For 8 crystals of space group P4mm the calculated density of states near the Fermi level, density and lattice parameter a are given below. The calculations used rVV10 and were run in VASP. The mean atomic mass is not a calculated result. It follows directly from the formula. These results say nothing about whether every one of these crystals can actually be made, and some are known only from calculations.

```
crystal     DOS within 0.2 eV of the Fermi level (states/eV per atom)  mean atomic mass (u)  density (g/cm³)  a (Å)
Ca2Hg2SbAs                                                        0.1                113.00              5.9  5.690
ZnCuO2                                                            0.2                 40.23              5.4  3.908
CdAu2SnO4                                                         0.3                 86.13              8.8  4.315
CdCu2SnO4                                                         0.3                 52.78              6.0  3.887
CdAg2SnO4                                                         0.3                 63.86              6.7  4.275
CdSnTe2                                                           0.4                121.58              5.9  5.713
ZrNbPb2O6                                                         0.5                 69.45              7.9  5.913
ZnFeO2                                                            0.6                 38.31              5.8  3.862
```

Crystals with a larger lattice parameter a tend to have a higher mean atomic mass as well, though not in every case. The tendency does not hold for ZrNbPb2O6 and Ca2Hg2SbAs. Although ZrNbPb2O6 has the larger lattice parameter a, 5.913 Å compared with 5.690 Å, its mean atomic mass of 69.45 u is lower than the 113.00 u of Ca2Hg2SbAs.